Phosphorus-doped crystals that contain carbon: substitution energy, distance to the site's neighbours and change in volume per atom

The table below lists the substitution energy, distance to the site's neighbours and change in volume per atom of 16 phosphorus-doped crystals that contain carbon, which we calculate with MACE-MPA-0 in MACE.

```
crystal,crystal structure,defect,substitution energy (eV),mean distance to neighbours (Å),change in volume (%)
TiSi4C5,Cm,"P-doped, cell of 30 atoms",0.49,1.834,-1.088
Nb2AsC,P6_3/mmc,"P-doped, cell of 32 atoms",-0.43,2.657,-0.762
Zr4Al2CN,P-3m1,"P-doped, cell of 32 atoms",0.37,2.456,2.082
Ti4C3,R-3m,"P-doped, cell of 28 atoms",-1.02,2.364,2.184
Hf4C3N,R-3m,"P-doped, cell of 32 atoms",1.06,2.438,2.242
TaNb2CN2,I4mm,"P-doped, cell of 30 atoms",1.18,2.451,2.457
Ta4C3,R3m,"P-doped, cell of 28 atoms",1.53,2.347,2.510
Ta2C,CdI2 type,"P-doped, cell of 27 atoms",1.47,2.339,2.534
TaWCN,Pmm2,"P-doped, cell of 32 atoms",0.58,2.327,2.585
ZrHfCN,R3m,"P-doped, cell of 28 atoms",0.95,2.466,2.592
Ta2Si3C5,R3m,"P-doped, cell of 30 atoms",0.11,2.297,2.623
C,diamond,"P-doped, cell of 54 atoms",3.83,1.689,2.660
FeAg3C6N6,P-31m,"P-doped, cell of 32 atoms",0.23,1.498,2.717
Ti5C2N3,C2/m,"P-doped, cell of 30 atoms",1.19,2.301,2.852
Si4Ge3C,Amm2,"P-doped, cell of 32 atoms",-2.12,2.443,3.589
Si3GeC2,I-4m2,"P-doped, cell of 30 atoms",0.98,2.245,3.820
```

We find no clear link between distance to the site's neighbours and substitution energy in these data. P-doped C shows the highest substitution energy in the table, at 3.83 eV, while P-doped Si4Ge3C has the lowest, at -2.12 eV. We treat the defects as neutral and compute their energies for atom exchange with the pure elements.